The 14 crystals that contain antimony below are listed with their minimum direct gaps, computed by revPBE in GPAW. All calculations use structures previously relaxed with PBEsol. The column of mean atomic mass is obtained directly from the composition.

| crystal | structure | mean atomic mass (u) | minimum direct gap (eV) |
|---|---|---|---|
| InCdSbS4 | I-4 | 68.2 | 1.5 |
| B6Sb2AsP3 | Pm | 39.7 | 0.7 |
| CsSbF6 | R-3 | 46.1 | 5.4 |
| TaSbO5 | I4mm | 54.7 | 2.1 |
| AlGaSbP | Pmm2 | 62.4 | 0.5 |
| B4SbAs2P | P-42m | 43.2 | 1.0 |
| Na3Sb | P6_3/mmc | 47.7 | 0.6 |
| Rb2CuSbCl6 | P-3m1 | 56.9 | 1.9 |
| ScCdSbS4 | I-4 | 58.2 | 1.4 |
| Fe2SbAsS2 | P-1 | 62.1 | 0.7 |
| Al2SbP | P3m1 | 51.7 | 0.4 |
| GaCdSbS4 | I-4 | 61.7 | 1.4 |
| Sb3N5 | Cmcm | 54.4 | 0.4 |
| AlGaSbAs | Pmm2 | 73.3 | 0.4 |

No trend linking mean atomic mass to minimum direct gap is evident in the data.